The table lists the effective electron mass, effective hole mass and band gap of 15 crystals that contain sulfur, calculated with PBEsol in VASP.

| crystal | structure | electron mass (mₑ) | hole mass (mₑ) | band gap (eV) |
|---|---|---|---|---|
| NbAgSO2 | Ima2 | 1.6 | 0.75 | 1.1 |
| NbCu3Se3S | R3m | 1.1 | 0.57 | 1.4 |
| TaSN | C2/m | 1.0 | 1.09 | 0.9 |
| Cd2SeSO6 | Pm | 1.0 | 1.25 | 2.4 |
| Rb2S3 | Cmc2_1 | 0.6 | 2.60 | 1.3 |
| CdAgAsS3 | Cc | 0.4 | 0.88 | 1.4 |
| LiAg3S2 | Ibam | 0.3 | 0.47 | 1.4 |
| Ba4BiPS | I4mm | 0.3 | 0.58 | 0.5 |
| AuBS2 | I-42d | 0.2 | 0.60 | 1.5 |
| Zr3HfS8 | I-42m | 0.2 | 0.40 | 0.8 |
| Mg5Se4S | R3m | 0.2 | 0.60 | 2.5 |
| MgZn5TeSe3S2 | Pm | 0.1 | 0.31 | 0.8 |
| ZnCd5SeS5 | P3m1 | 0.1 | 0.36 | 0.7 |
| ZnHgS2 | Pmc2_1 | 0.1 | 0.21 | 0.5 |
| Mg2Cd2HgSe4S | Pm | 0.1 | 0.20 | 0.4 |

The effective hole mass generally follows the effective electron mass. A larger effective electron mass usually comes with a larger effective hole mass, though not in every case. NbAgSO2 and Rb2S3 go against this tendency. The effective electron mass of NbAgSO2 is larger (1.6 mₑ against 0.6 mₑ), while its effective hole mass is smaller: 0.75 mₑ against 2.60 mₑ. As is usual for PBEsol, the calculated band gaps are likely somewhat smaller than measured ones.